Band gaps calculated for crystals of space group Pa-3

For 7 crystals of space group Pa-3, the band gaps were calculated with GLLB-SC, using GPAW. The results are given in the table below. The calculations were performed on crystal structures previously relaxed with PBE. No calculation was needed for the mean atomic mass, since it follows from the formula.

| crystal | band gap (eV) | mean atomic mass (u) |
|---|---|---|
| MgF2 | 12.292 | 21 |
| ZnS2 | 2.442 | 43 |
| RuS2 | 1.647 | 55 |
| HfS2 | 1.423 | 81 |
| ZnSe2 | 1.387 | 74 |
| RuSe2 | 1.092 | 86 |
| RuTe2 | 0.525 | 119 |

Of the crystals in the table, MgF2 has the largest band gap, at 12.292 eV, and RuTe2 has the smallest, at 0.525 eV. In most cases, a larger band gap goes together with a lower mean atomic mass. One exception: HfS2 has a larger band gap than ZnSe2 (1.423 eV against 1.387 eV), while the mean atomic mass of HfS2 is higher (81 u against 74 u). The series RuS2 1.647 eV, RuSe2 1.092 eV, RuTe2 0.525 eV replaces one element by the next one down its group. The band gap decreases at every step.